Calculations with PBEsol in the unnamed code give the volume per atom, longitudinal speed of sound and elastic constant C33 of 14 crystals of space group P4/mmm, collected in the table below.

| crystal | volume per atom (Å³) | longitudinal speed of sound (km/s) | C33 (GPa) |
|---|---|---|---|
| NbVC2 | 10.01 | 9.3 | 698 |
| YAlN2 | 11.94 | 8.6 | 364 |
| ZrNbN2 | 11.13 | 8.0 | 650 |
| TiNbAl6 | 15.62 | 8.0 | 257 |
| GaNi5P | 11.17 | 6.4 | 324 |
| Mg2AsH | 16.09 | 6.0 | 156 |
| Ta2Al5Ru | 15.41 | 5.7 | 242 |
| Sc2GaCu | 17.45 | 5.4 | 126 |
| NiPt2Sn | 14.96 | 4.5 | 311 |
| Ti2TaBi | 18.35 | 4.5 | 229 |
| Zr4AgAu | 20.54 | 4.5 | 150 |
| Ta3Nb | 17.65 | 4.4 | 284 |
| Hf2AlCu | 17.15 | 4.3 | 176 |
| ZnPbSeS | 22.68 | 3.8 | 152 |

By and large, the higher the elastic constant C33, the smaller the volume per atom. Not every pair fits. With an elastic constant C33 of 284 GPa, Ta3Nb is ahead of Mg2AsH at 156 GPa, but its volume per atom of 17.65 Å³ is larger than the 16.09 Å³ of Mg2AsH. A further case is Ti2TaBi set beside Sc2GaCu. Here the higher elastic constant C33 belongs to Ti2TaBi, 229 GPa against 126 GPa, yet Ti2TaBi comes out with a volume per atom of 18.35 Å³, which is larger than the 17.45 Å³ of Sc2GaCu.